We calculate the substitution energy and distance to the site's neighbours of 9 cobalt-doped crystals with SevenNet-0, running SevenNet, and collect the results in this table.

\begin{tabular}{lrrrr}
\hline
crystal & crystal structure & defect & substitution energy (eV) & mean distance to neighbours (Å) \\
\hline
MnFe2NiB2 & Fmm2 & Co-doped, cell of 36 atoms & -0.2 & 2.483 \\
Hf2Cu & I4/mmm & Co-doped, −0.8\% biaxial strain in the (001) plane, cell of 27 atoms & -0.2 & 2.915 \\
CuBC4N4 & P-43m & Co-doped, cell of 40 atoms & -0.1 & 1.989 \\
Ir5Sn7 & I4mm & Co-doped, cell of 36 atoms & 0.4 & 2.725 \\
NiPtSiGe & Pm & Co-doped, cell of 32 atoms & 0.5 & 2.556 \\
Si2Ge & P-3m1 & Co-doped, −1.2\% biaxial strain in the (0001) plane, cell of 54 atoms & 0.6 & 2.206 \\
Cu & fcc & Co-doped, cell of 27 atoms & 0.7 & 2.543 \\
YPt3 & Cu3Au type & Co-doped, cell of 32 atoms & 1.3 & 2.881 \\
InCuSe2 & I-42d & Co-doped, cell of 40 atoms & 1.4 & 2.413 \\
\hline
\end{tabular}

The distance to the site's neighbours and the substitution energy show no clear relation in this table. The distance to the site's neighbours hardly separates Co-doped Hf2Cu (2.915 Å) from Co-doped YPt3 (2.881 Å), yet their substitution energies differ clearly, at -0.2 eV and 1.3 eV.

The data set treats every defect as neutral and takes the pure elements as the source and sink of exchanged atoms.